This table holds density and lattice parameter a for 12 crystals with the cubic perovskite structure. The values come from PBE calculations in VASP 6.6.1.

```json
[
  {"crystal": "RbCrCl3", "density (g/cm³)": 2.0, "a (Å)": 5.8909},
  {"crystal": "ScSbTe3", "density (g/cm³)": 5.0, "a (Å)": 5.6808},
  {"crystal": "CaBiCl3", "density (g/cm³)": 3.3, "a (Å)": 5.6407},
  {"crystal": "NbNiTe3", "density (g/cm³)": 5.7, "a (Å)": 5.3866},
  {"crystal": "SmGaTe3", "density (g/cm³)": 6.5, "a (Å)": 5.3614},
  {"crystal": "CrPtSe3", "density (g/cm³)": 6.5, "a (Å)": 4.9771},
  {"crystal": "TiSeS3", "density (g/cm³)": 3.5, "a (Å)": 4.7232},
  {"crystal": "NaRuS3", "density (g/cm³)": 3.6, "a (Å)": 4.6837},
  {"crystal": "KSbF3", "density (g/cm³)": 3.5, "a (Å)": 4.6705},
  {"crystal": "CaScC3", "density (g/cm³)": 2.6, "a (Å)": 4.2637},
  {"crystal": "NbAgC3", "density (g/cm³)": 6.2, "a (Å)": 3.9802},
  {"crystal": "LiBeF3", "density (g/cm³)": 2.7, "a (Å)": 3.5395}
]
```

The lattice parameter a is largest for RbCrCl3 (5.8909 Å) and smallest for LiBeF3 (3.5395 Å). Lattice parameter a and density show no clear relation in this table. The lattice parameter a averages 5.4763 Å over the 3 crystals that contain tellurium and 4.7077 Å over all others.